Maximum atomic orbital moment and maximum atomic spin moment of crystals that contain copper

Calculations with PBEsol+SOC in VASP provide the maximum atomic orbital moment and maximum atomic spin moment of the 10 crystals that contain copper shown in the table below. Prior to these calculations, all structures were relaxed with r2SCAN. It should be kept in mind that the mean atomic mass is determined by the formula, not by the calculations.

```
crystal,mean atomic mass (u),max. orbital moment of an atom (μB),max. spin moment of an atom (μB)
Cu6SiO8 (F-43m),35.8,0.068,0.454
ZnCuGe2O6 (R3),37.0,0.085,0.618
NiCuO2 (R-3m),38.6,0.061,0.768
NiCu3O4 (Fmmm),39.2,0.011,0.264
Sr2FeCuSO3 (P4/nmm),46.8,0.066,3.495
Ti4Al3CoCu8 (P4/mmm),52.5,0.106,1.310
V3Cu (Pm-3n),54.1,0.009,0.208
AlNiCu3 (Cm),55.3,0.015,0.183
CoCu7 (P-6m2),63.0,0.104,1.117
Al2Ni2Cu3Ag3 (Pm),68.6,0.025,0.228
```

Sr2FeCuSO3 stands at the upper end of the range, with a maximum atomic spin moment of 3.495 μB, and AlNiCu3 at the lower end, with 0.183 μB. Crystals with a larger maximum atomic spin moment tend, on the whole, to have a larger maximum atomic orbital moment as well. One departure concerns NiCuO2 and Cu6SiO8. With a maximum atomic spin moment of 0.768 μB, NiCuO2 exceeds Cu6SiO8 (0.454 μB), while its maximum atomic orbital moment, at 0.061 μB, is smaller than that of Cu6SiO8, at 0.068 μB.